## Minimum direct gaps of crystals that contain silicon

We used VASP with G0W0@PBE to calculate the minimum direct gaps of 17 crystals that contain silicon, and the table summarizes what came out. The geometries used here come from earlier relaxations with r2SCAN. The mean atomic mass is not a result of the calculations but follows directly from the formula.

| crystal | structure | mean atomic mass (u) | minimum direct gap (eV) |
|---|---|---|---|
| SiO2 | Cc | 20.0 | 8.82 |
| YScSi2O7 | C2 | 27.5 | 7.71 |
| Y2SiGeO7 | Cm | 35.5 | 6.64 |
| SiGeO4 | Cmmm | 27.5 | 5.70 |
| SiSn3O8 | Immm | 42.7 | 3.25 |
| SiC3 | P-4m2 | 16.0 | 2.86 |
| Si5SnC6 | C2 | 27.6 | 2.26 |
| TiSiC2 | P3m1 | 25.0 | 1.76 |
| Si3Ge | P3m1 | 39.2 | 1.32 |
| SiSn | zinc blende | 73.4 | 1.18 |
| Si7Ge | P-4m2 | 33.7 | 1.17 |
| Si7Ge | I-42m | 33.7 | 1.16 |
| SiGe | P-6m2 | 50.4 | 1.11 |
| Si2Ge3Sn | Imm2 | 65.5 | 1.02 |
| Si5Sn | P3m1 | 43.2 | 0.98 |
| SiSn | wurtzite | 73.4 | 0.57 |
| RuSi | P2_13 | 64.6 | 0.48 |

On the whole, crystals with a larger minimum direct gap tend to have a lower mean atomic mass, although the trend is not without exceptions. Y2SiGeO7 and TiSiC2 run against this tendency. Although the minimum direct gap of Y2SiGeO7 is larger, 6.64 eV as against 1.76 eV, its mean atomic mass (35.5 u) is higher than that of TiSiC2 (25.0 u). SiSn (zinc blende) and Si7Ge (I-42m) differ little in minimum direct gap, at 1.18 eV and 1.16 eV, but clearly in mean atomic mass, at 73.4 u and 33.7 u. Averaged over the 5 crystals that contain oxygen, the minimum direct gap is 6.42 eV, whereas the remaining crystals average 1.32 eV.